Young's modulus and elastic constant C12 calculated for crystals of space group R3

For 12 crystals of space group R3, the Young's modulus and elastic constant C12 were computed at the PET-OMat-S level with UPET 0.3.1. The results are collected in the table.

```
crystal    Young's modulus (GPa)  C12 (GPa)
ScRuBi2O6                 117.93        123
Al4Pt3Ir                  197.66        141
Cd2GePbO6                 156.03        115
V3Al3As8                   34.11         41
ScAl2RuO6                 212.40        176
AlRu2BiO6                 119.02        162
MgTiIn2S6                  66.44         61
Cr2AlGaO6                 279.22        142
TiAlBi2O6                 113.89        120
Cr2W3MoN6                 547.52        212
Cr2InBiO6                 165.89        134
NaLiHfWO6                 189.23         39
```

Where the Young's modulus is higher, the elastic constant C12 is, as a rule, higher too. Against this trend, the elastic constant C12 of NaLiHfWO6 (39 GPa) is lower than that of ScRuBi2O6 (123 GPa), even though the Young's modulus of NaLiHfWO6 (189.23 GPa) is higher than that of ScRuBi2O6 (117.93 GPa). The tendency is likewise not followed by Al4Pt3Ir and AlRu2BiO6. The higher Young's modulus is found for Al4Pt3Ir (197.66 GPa, compared with 119.02 GPa for AlRu2BiO6), while the elastic constant C12 of Al4Pt3Ir, 141 GPa, is lower than that of AlRu2BiO6, 162 GPa.